**Elastic constant C13, elastic constant C11 and elastic constant C33 in a set of crystals of space group P-3m1**

For 9 crystals of space group P-3m1, the elastic constant C13, elastic constant C11 and elastic constant C33 were calculated with vdW-DF-C09 using SIESTA. The results are collected in the following table.

| crystal | C13 (GPa) | C11 (GPa) | C33 (GPa) |
|---|---|---|---|
| NiRuBi2 | 92 | 149.2 | 182.6 |
| CdAg2S2 | 75 | 100.2 | 111.3 |
| Ag2PbS2 | 58 | 99.8 | 93.6 |
| La2O3 | 92 | 226.8 | 141.5 |
| PtSeS | 41 | 199.2 | 39.3 |
| ZrSnSe4 | 18 | 115.3 | 53.6 |
| NbSn3S8 | 22 | 120.7 | 39.4 |
| NiAuBi2 | 73 | 126.4 | 138.3 |
| NiH2O2 | 46 | 189.9 | 102.7 |

The crystals La2O3 and Ag2PbS2 mark the two ends of the range in elastic constant C11, with 226.8 GPa and 99.8 GPa, respectively. The elastic constant C11 and the elastic constant C13 do not appear to be related in any systematic way for these crystals.